### Tin-doped crystals that contain arsenic: calculated distance to the site's neighbours and substitution energy

For 8 tin-doped crystals that contain arsenic, the distance to the site's neighbours and substitution energy were calculated with PBEsol, using GPAW. The results are given in the following table.

| crystal | crystal structure | defect | mean distance to neighbours (Å) | substitution energy (eV) |
|---|---|---|---|---|
| AlGa2In2As5 | R3m | Sn-doped, cell of 30 atoms | 2.6201 | 0.7 |
| Si3As4 | P-43m | Sn-doped, cell of 28 atoms | 2.5967 | 0.9 |
| AlGa2Sb2As | Imm2 | Sn-doped, cell of 30 atoms | 2.7719 | 1.1 |
| Y2AsBr3 | P4/mmm | Sn-doped, cell of 24 atoms | 3.0602 | 1.1 |
| Al2Ga2InAs5 | R3m | Sn-doped, cell of 30 atoms | 2.6227 | 1.2 |
| Al4As3P | R3m | Sn-doped, +3% biaxial strain in the (0001) plane, cell of 32 atoms | 2.6178 | 1.4 |
| Ga3AlAs4 | I222 | Sn-doped, +0.5% biaxial strain in the (100) plane, cell of 32 atoms | 2.6269 | 1.4 |
| AlGa2As3 | I-4m2 | Sn-doped, −1.2% biaxial strain in the (001) plane, cell of 30 atoms | 2.6212 | 1.4 |

With values of distance to the site's neighbours of 2.6201 Å and 2.6212 Å, Sn-doped AlGa2In2As5 and Sn-doped AlGa2As3 were almost alike in this respect, yet their substitution energy was clearly different: 0.7 eV for Sn-doped AlGa2In2As5 and 1.4 eV for Sn-doped AlGa2As3. The values in the table gave no indication that the substitution energy depended on the distance to the site's neighbours in a systematic way. The defects carried no charge, and their energies were referenced to the pure elements as the source and sink of atoms.